None of the numbers below were measured. The effective hole masses of these 9 crystals that contain aluminium were calculated with r2SCAN in the unnamed code. Mean atomic masses need no calculations of this kind, since the formula fixes them.

```
crystal,mean atomic mass (u),hole mass (mₑ)
AlIn4Sb5 (Cm),109.51,0.1
Sc4Al3InN8 (P2/m),30.48,0.4
Sc5AlN6 (C2/m),27.98,0.4
MgAl4As4Se (R3m),51.09,0.4
Y6AlGaN8 (C2/m),46.39,0.5
Sc2Al2InN5 (R3m),32.87,0.6
CaZrAl2O6 (P4/mmm),28.13,0.8
AlGaTeO6 (P-42_1m),35.59,1.4
Ca2AlAgS4 (I-42m),42.91,1.8
```

Ca2AlAgS4 has the largest effective hole mass in the table, at 1.8 mₑ, and AlIn4Sb5 the smallest, at 0.1 mₑ. There is no clear trend linking effective hole mass and mean atomic mass among these crystals. Split the table in two. The 3 crystals that contain indium average 0.4 mₑ in effective hole mass, the others 0.9 mₑ.